Crystals of space group P-3m1, calculated minimum direct gap and formation energy

Calculated values (r2SCAN+D3(BJ), VASP) of the minimum direct gap and formation energy are listed for 11 crystals of space group P-3m1.

```
crystal    minimum direct gap (eV)  formation energy (eV/atom)
Sc2CdSnO6                     0.85                       -2.58
Pd3P2S8                       1.82                       -0.45
HfPtS4                        1.60                       -1.20
GeSnSe4                       0.69                       -0.28
HfSn4Se10                     1.25                       -0.66
WMoS4                         1.56                       -1.02
Ga2TeSe                       0.94                       -0.52
ZrTi2S6                       0.63                       -1.64
Al2TeSe                       1.94                       -0.59
TiAs2O6F2                     2.91                       -2.06
In2TeSe                       0.63                       -0.54
```

Minimum direct gap and formation energy appear unrelated in these data. Of all entries, GeSnSe4 has the highest formation energy and Sc2CdSnO6 the lowest: -0.28 eV/atom and -2.58 eV/atom.